The table below lists the volume per atom, maximum zone-centre phonon frequency without LO shift, minimum direct gap and density of 11 crystals that contain sulfur, all calculated with r2SCAN+D3(BJ) in the unnamed plane-wave code.

| crystal | structure | volume per atom (Å³) | max. phonon at Γ, no LO shift (cm⁻¹) | minimum direct gap (eV) | density (g/cm³) |
|---|---|---|---|---|---|
| AsTeS2 | P1 | 29.4 | 374 | 1.2 | 3.8 |
| SnSeS | P-3m1 | 24.6 | 333 | 1.6 | 5.2 |
| Sb2S3 | Pnma | 24.6 | 345 | 1.6 | 4.6 |
| Al4Se3S | P3m1 | 24.1 | 475 | 2.7 | 3.2 |
| ZrSnS4 | P2/m | 23.1 | 338 | 1.0 | 4.1 |
| SiS2 | P2_1/c | 22.8 | 606 | 3.6 | 2.2 |
| GeSeS | P2/m | 21.4 | 360 | 0.4 | 4.8 |
| PS2 | C2/m | 20.4 | 528 | 1.7 | 2.6 |
| MgZn3S4 | P3m1 | 20.0 | 403 | 2.9 | 3.6 |
| ZrPt3S8 | P-3m1 | 19.9 | 350 | 1.1 | 6.5 |
| HfTiS6 | Pm | 19.4 | 576 | 0.9 | 4.5 |

The highest density here belongs to ZrPt3S8, at 6.5 g/cm³. The lowest density belongs to SiS2, at 2.2 g/cm³. Crystals with a higher density mostly have a lower maximum zone-centre phonon frequency without LO shift, though not in every case. GeSeS doesn't fit that tendency. Its density is higher than that of ZrSnS4 (4.8 g/cm³ against 4.1 g/cm³), yet its maximum zone-centre phonon frequency without LO shift is higher (360 cm⁻¹ against 338 cm⁻¹). The same thing happens with HfTiS6 and MgZn3S4. The density of HfTiS6 is higher than that of MgZn3S4 (4.5 g/cm³ vs. 3.6 g/cm³), yet its maximum zone-centre phonon frequency without LO shift is higher (576 cm⁻¹ vs. 403 cm⁻¹).